Results for the volume per atom, bulk modulus and density of crystals that contain carbon

Using VASP and optB86b-vdW, we determined the volume per atom, bulk modulus and density of 7 crystals that contain carbon. The table summarizes these results.

```
crystal            volume per atom (Å³)  bulk modulus (GPa)  density (g/cm³)
TaC (zinc blende)                13.985              230.91           11.456
ZrRu3C (Pm-3m)                   13.521              275.31            9.984
ZrTaC2 (P4/mmm)                  11.932              279.71           10.305
TaC (rock salt)                  11.141              334.96           14.381
TaMoC2 (P4/mmm)                  10.745              336.61           11.626
SiC (zinc blende)                10.459              214.74            3.183
TaVC2 (P4/mmm)                   10.201              316.61           10.414
```

The extremes of the bulk modulus were 336.61 GPa for TaMoC2 and 214.74 GPa for SiC. Crystals with a higher bulk modulus mostly showed a higher density as well. One deviation concerned ZrTaC2 and TaC (zinc blende). Although ZrTaC2 had the higher bulk modulus, with 279.71 GPa against 230.91 GPa, its density (10.305 g/cm³) was lower than that of TaC (zinc blende) (11.456 g/cm³).